## Results for crystals that contain arsenic: minimum direct gaps

The table below lists the minimum direct gaps of 10 crystals that contain arsenic, calculated with PW91 in FLEUR MaX-R8.1. All calculations start from structures relaxed beforehand with PBE. The mean atomic mass in the table is not a calculated result but follows directly from the chemical formula.

```
crystal       structure  mean atomic mass (u)  minimum direct gap (eV)
Al2AsP            P-4m2                  40.0                     1.50
AlAs        zinc blende                  51.0                     1.73
Al5As2P3          I-4m2                  37.8                     1.59
GaAlAs2           P-4m2                  61.6                     0.81
Al3GaAs2P2         Pmm2                  45.3                     1.49
Sr2TlAsI2         P-6m2                 118.1                     0.62
In5AsP4           I-4m2                  77.3                     0.16
AlGa2AsP2          P3m1                  50.5                     1.13
CeAg2As2          P-3m1                 101.1                     0.47
Al4AsP3            Amm2                  34.5                     1.49
```

Of all entries, AlAs shows the largest minimum direct gap and In5AsP4 the smallest, with values of 1.73 eV and 0.16 eV. A crystal with a larger minimum direct gap usually has a lower mean atomic mass, with some exceptions.

AlAs and Al4AsP3 run against this tendency. AlAs has the larger minimum direct gap of the two (1.73 eV and 1.49 eV), while its mean atomic mass is higher (51.0 u and 34.5 u). Of the crystals in the table, 7 contain aluminium. Their mean minimum direct gap is 1.39 eV, against 0.42 eV for the others.